# Crystals that contain antimony: minimum optical phonon frequency and maximum zone-centre phonon frequency without LO shift

The table below lists minimum optical phonon frequency and maximum zone-centre phonon frequency without LO shift for 17 crystals that contain antimony. All values were calculated with PET-OMat-S in UPET.

```
crystal        structure  min. optical phonon at Γ (cm⁻¹)  max. phonon at Γ, no LO shift (cm⁻¹)
Sb2Se8I             I422                            −70.2                                167.92
Al3Sb             I4/mmm                            −61.8                                208.94
Mn2NiAuSb2         P-62m                            −42.8                                230.79
La2GaNiSb4         P-4m2                            −36.5                                171.57
CaCuSb          P6_3/mmc                             28.9                                206.84
LiAgSnSb2          P-4m2                             31.1                                225.53
AlIn3Sb4           P-43m                             34.7                                271.38
Al6Sb3As2P          P3m1                             36.1                                417.54
Ga7SbAs6           I-4m2                             42.2                                260.54
NaNi4Sb12           Im-3                             47.8                                200.47
Al4SbAs3            Amm2                             51.9                                364.33
Ta2AgSb3           P-4m2                             76.9                                196.55
InNi2Sb           Pmn2_1                             77.8                                221.92
FeSb2               Pnnm                             89.2                                269.70
Nb8Ni2SiSb          P422                             91.3                                417.22
TaSb           NiAs type                            110.9                                168.63
MnCuSb      half-Heusler                            132.7                                187.60
```

Knowing the minimum optical phonon frequency of a crystal here tells you little about its maximum zone-centre phonon frequency without LO shift. A phonon frequency below zero in the table is really an imaginary frequency. That means the structure would not stay in this form.